## Point defects in crystals that contain gold: density of states near the Fermi level and distance to the site's neighbours

Listed below are 18 point defects in crystals that contain gold together with their density of states near the Fermi level and distance to the site's neighbours. All values were obtained from PBEsol calculations performed in the unnamed code.

| crystal | crystal structure | defect | DOS within 0.4 eV of the Fermi level (states/eV per atom) | mean distance to neighbours (Å) |
|---|---|---|---|---|
| Ba3Zn2Au2P4 | P-3m1 | Al-doped, cell of 44 atoms | 0.252 | 2.47 |
| Au | fcc | 6.25% Ca | 0.301 | 2.93 |
| RbIn2Au4 | I4/mcm | Cs-doped, cell of 28 atoms | 0.331 | 3.47 |
| In2Au | antifluorite | Hg-doped, cell of 24 atoms | 0.332 | 2.88 |
| In3Au2Sn | R3m | Cd-doped, cell of 24 atoms | 0.343 | 2.85 |
| NbAu2 | P6/mmm | Hf-doped, cell of 27 atoms | 0.344 | 2.98 |
| CuAuSn2 | P312 | 16.7% Ag | 0.353 | 2.83 |
| Au2PdSn3 | R-3c | 16.7% Ga | 0.372 | 2.68 |
| Zn6Ni5Au | Pmmm | Al-doped, cell of 24 atoms | 0.382 | 2.60 |
| ThAl2Au2 | P4/nmm | Cd-doped, cell of 30 atoms | 0.403 | 2.64 |
| AuSn | NiAs type | 25% Y | 0.431 | 2.90 |
| Ni4CuAuSn2 | R-3m | 6.25% Co | 0.589 | 2.79 |
| TiAu | P4/nmm | 6.25% Ag | 0.590 | 2.96 |
| FeAu7 | I4/mmm | Cu-doped, cell of 32 atoms | 0.601 | 2.86 |
| MnAlFeAu | F-43m | Co-doped, cell of 32 atoms | 0.609 | 2.45 |
| ThAu | Cmcm | Zr-doped, cell of 24 atoms | 0.985 | 2.97 |
| Ta3Au | Pm-3n | W-doped, cell of 32 atoms | 1.095 | 2.99 |
| AuPt7 | Fm-3m | Pb-doped, cell of 32 atoms | 1.157 | 2.84 |

Of the crystals listed, Cs-doped RbIn2Au4 has the largest distance to the site's neighbours (3.47 Å) and Co-doped MnAlFeAu the smallest (2.45 Å). The values of the density of states near the Fermi level and of the distance to the site's neighbours appear unrelated across these crystals.